# Calculated minimum direct gaps for crystals of three elements

We calculated the minimum direct gaps of 11 crystals of three elements with PBEsol, using FLEUR MaX-R8.1. The results are listed below. The geometries used here come from earlier relaxations with r2SCAN. The column for mean atomic mass comes from the formula, not from the calculations.

```
crystal                     mean atomic mass (u)  minimum direct gap (eV)
Ag3SBr (R32)                                87.1                    0.915
Mg2TeS (R-3m)                               52.1                    0.968
Y3InN4 (R-3m)                               54.7                    1.387
NaTlCl3 (Fm-3m)                             66.7                    1.421
InAlN2 (Pca2_1)                             42.5                    1.534
NaSrSb (half-Heusler)                       77.5                    1.547
Sn2SeO3 (R-3m)                              60.7                    1.663
AlAuS2 (R-3m)                               72.0                    2.010
CaIn2O4 (spinel)                            47.7                    2.056
CsCdCl3 (cubic perovskite)                  70.3                    2.134
SrZrO3 (P4/mbm)                             45.4                    3.397
```

Knowing the minimum direct gap of a crystal in this table tells little about its mean atomic mass. The minimum direct gap hardly separates InAlN2 (1.534 eV) from NaSrSb (1.547 eV). Their mean atomic masses, 42.5 u and 77.5 u, are clearly apart. SrZrO3 has the largest minimum direct gap in the table, 3.397 eV, and Ag3SBr has the smallest minimum direct gap, 0.915 eV.